This table gives calculated density of states near the Fermi level, surface energy and mean nearest-neighbour distance for 8 films with (0001) faces. The method is r2SCAN, and the program is the unnamed code.

| crystal | crystal structure | film | DOS within 0.2 eV of the Fermi level (states/eV per atom) | surface energy (J/m²) | mean nearest-neighbour distance (Å) |
|---|---|---|---|---|---|
| Ti(0001) | hcp | 4.6 Å | 1.982 | 2.08 | 2.6546 |
| Ni3S2(0001) | R32 | 4.8 Å | 1.167 | 1.44 | 2.1782 |
| Co(0001) | hcp | 9.9 Å | 0.816 | 2.28 | 2.4231 |
| Ti2O3(0001) | R-3c | 4.6 Å | 0.658 | 1.31 | 1.8736 |
| Nb3S4(0001) | P6_3/m | 8.4 Å | 0.628 | 1.22 | 2.4259 |
| TaGe2(0001) | P6_222 | 13.5 Å | 0.562 | 1.86 | 2.5957 |
| BaMo3Te3(0001) | P6_3/m | 9.1 Å | 0.386 | 0.71 | 2.8000 |
| Ag(0001) | P6_3/mmc | 11.8 Å | 0.269 | 0.89 | 2.8891 |

Ti(0001) has the highest density of states near the Fermi level in the table, 1.982 states/eV per atom, and Ag(0001) has the lowest, at 0.269 states/eV per atom. There is a tendency for the surface energy to be higher in crystals whose density of states near the Fermi level is higher. The tendency does not hold for Ti2O3(0001) and TaGe2(0001). The density of states near the Fermi level of Ti2O3(0001) is higher (0.658 states/eV per atom against 0.562 states/eV per atom), but its surface energy is lower (1.31 J/m² against 1.86 J/m²).